# Calculated densities for crystals of space group R32

I calculated the densities of 10 crystals of space group R32 with PBE. The program used was VASP. The results are collected in the table. The mean atomic mass depends only on the chemical formula. It is therefore not a calculated property.

```
crystal   mean atomic mass (u)  density (g/cm³)
Ba2B                     95.16              4.5
TiH3Br                   26.16              4.1
Zr2S3                    55.73              4.3
LiAl2O3                  18.15              3.4
Cd3O                     88.31              7.5
Na3La2P3                 54.96              3.9
Si3Se2                   48.44              3.9
Li3H2                     4.57              0.8
SiO2                     20.03              2.0
Cd2Te                   117.47              6.7
```

The columns for density and mean atomic mass show a trend. The mean atomic mass mostly increases as the density increases. One exception can be seen when TiH3Br is compared with Na3La2P3. TiH3Br has the higher density, 4.1 g/cm³ against 3.9 g/cm³. But its mean atomic mass is lower, 26.16 u against 54.96 u. Na3La2P3 has the heavier atoms of the two. Even so, it is the less dense crystal. Its volume per atom is 23.5 Å³, against 10.6 Å³ for TiH3Br. Since density is mass per volume, this difference in volume explains the result. Among these crystals, the density is highest for Cd3O, with 7.5 g/cm³. It is lowest for Li3H2, with 0.8 g/cm³.